**Crystals that contain silver and their calculated shear modulus and bulk modulus**

For 15 crystals that contain silver we calculated the shear modulus and bulk modulus with EAM in LAMMPS, and the table collects the results.

```
crystal             shear modulus (GPa)  bulk modulus (GPa)
Fe2Co3Ag3 (Pmmm)                     49              139.57
Co2CuAg (P2/m)                       43              141.03
AgAuPt (C2/c)                        41              178.09
CoAg3 (Pmm2)                         40              116.87
CoCuAg (P2_1/m)                      39              133.02
CoCu2Ag (P4/mmm)                     38              117.64
Fe2NiAg (P3m1)                       38              107.27
Cu4Ag3Pt (R3m)                       36              123.14
NiAg4 (I4/m)                         36              116.00
Ag3Au2 (R-3m)                        33              122.25
Ag6Au (R-3)                          32              104.56
Ti3Ag (Cu3Au type)                   31              100.85
Al12AgAu3 (Im-3m)                    24               90.86
Ag3Pb (Cu3Au type)                   17               77.51
Zr4CoAg (I422)                       15              114.98
```

The bulk modulus spans from 77.51 GPa for Ag3Pb up to 178.09 GPa for AgAuPt. As a rough pattern, crystals with a higher shear modulus also tend to have a higher bulk modulus, though not every pair follows it.

Not every pair fits. For Fe2NiAg the shear modulus is 38 GPa and for Ag3Au2 it is 33 GPa, so Fe2NiAg is ahead there. Its bulk modulus, however, is lower: 107.27 GPa for Fe2NiAg, 122.25 GPa for Ag3Au2. CoAg3 and Cu4Ag3Pt break the pattern too. CoAg3 has the higher shear modulus of the two (40 GPa against 36 GPa), but its bulk modulus of 116.87 GPa is lower than the 123.14 GPa of Cu4Ag3Pt.